Calculated Debye temperature and elastic constant C33 for crystals of space group R3

Below are 8 crystals of space group R3. For each, the Debye temperature and elastic constant C33 were calculated with PBEsol, using VASP. The results say nothing about whether every crystal here can be made. Several may exist only on paper.

```
crystal     elastic Debye temperature (K)  C33 (GPa)
KLiTa2O6                            294.2      39.66
Ag3SCl                              182.6      69.62
Sc2AlGaS6                           359.8     121.30
Y2AlGaO6                            581.0     157.95
NaTiSnBiO6                          459.4     196.26
LuYScAlO6                           526.7     206.55
LaY2AlO6                            490.3     231.69
TaNbMoP3                            528.3     438.36
```

Of all entries, Y2AlGaO6 has the highest Debye temperature (581.0 K). At the other end stands Ag3SCl, with 182.6 K. A trend is visible. Crystals with a higher elastic constant C33 mostly show a higher Debye temperature. Compare LaY2AlO6 and Y2AlGaO6. The elastic constant C33 of LaY2AlO6 is higher, at 231.69 GPa against 157.95 GPa. Yet its Debye temperature is lower: 490.3 K against 581.0 K.